How point defects in crystals that contain hafnium differ in distance to the site's neighbours, density of states near the Fermi level and substitution energy

Calculations with r2SCAN in the unnamed plane-wave code give the distance to the site's neighbours, density of states near the Fermi level and substitution energy of 20 point defects in crystals that contain hafnium, collected in the table below.

| crystal | crystal structure | defect | mean distance to neighbours (Å) | DOS within 0.4 eV of the Fermi level (states/eV per atom) | substitution energy (eV) |
|---|---|---|---|---|---|
| ZrHf2Ta3N6 | P3m1 | P-doped, cell of 48 atoms | 2.373 | 0.3 | 3.7 |
| HfTi2VO8 | Cmm2 | Cr-doped, cell of 24 atoms | 1.981 | 0.0 | 2.9 |
| HfMoCN | P3m1 | Na-doped, cell of 36 atoms | 2.391 | 0.3 | 2.6 |
| Zr3HfC4 | Pm-3m | V-doped, cell of 32 atoms | 2.250 | 0.2 | 2.0 |
| HfTi7N4 | Amm2 | S-doped, cell of 24 atoms | 2.274 | 0.5 | 1.8 |
| ZrHfSbAs | P6_3mc | Nb-doped, cell of 32 atoms | 2.786 | 0.3 | 1.6 |
| HfP | P6_3/mmc | Se-doped, cell of 32 atoms | 2.676 | 0.3 | 1.0 |
| Hf4InN3 | P6_3/mmc | C-doped, cell of 48 atoms | 2.239 | 0.2 | 0.9 |
| HfMoC2 | P-3m1 | Nb-doped, cell of 36 atoms | 2.299 | 0.4 | 0.7 |
| HfOs2 | P6_3/mmc | Ti-doped, cell of 36 atoms | 3.051 | 0.8 | 0.6 |
| SrHfP2 | R-3m | Ba-doped, cell of 28 atoms | 3.084 | 0.1 | 0.5 |
| Hf8C5 | R-3m | Zr-doped, cell of 26 atoms | 2.293 | 0.4 | 0.0 |
| HfAl3 | I4/mmm | Sc-doped, cell of 40 atoms | 2.887 | 0.3 | −0.1 |
| HfCo4Ge6 | I-42m | Zn-doped, cell of 33 atoms | 2.420 | 0.5 | −0.3 |
| Hf2Ta2NbC5 | R3m | Sc-doped, cell of 30 atoms | 2.289 | 0.2 | −0.8 |
| Hf5Te4 | I4/m | S-doped, cell of 27 atoms | 2.697 | 0.5 | −1.0 |
| HfTaNb4N6 | Amm2 | O-doped, cell of 24 atoms | 2.261 | 0.2 | −1.0 |
| ZrHf2TiN4 | C2/m | O-doped, cell of 32 atoms | 2.330 | 0.4 | −1.3 |
| Hf3ZnN | Cmcm | O-doped, cell of 30 atoms | 2.272 | 0.5 | −1.3 |
| ZrHfC2 | R-3m | F-doped, cell of 28 atoms | 2.479 | 0.2 | −3.2 |

Looking at substitution energy alone, P-doped ZrHf2Ta3N6 leads with 3.7 eV, and F-doped ZrHfC2 trails with −3.2 eV. Set side by side, the densities of states near the Fermi level and substitution energies in the table do not follow each other in any obvious way.

In these figures, the defects carry no charge, and atoms are exchanged with the pure elements.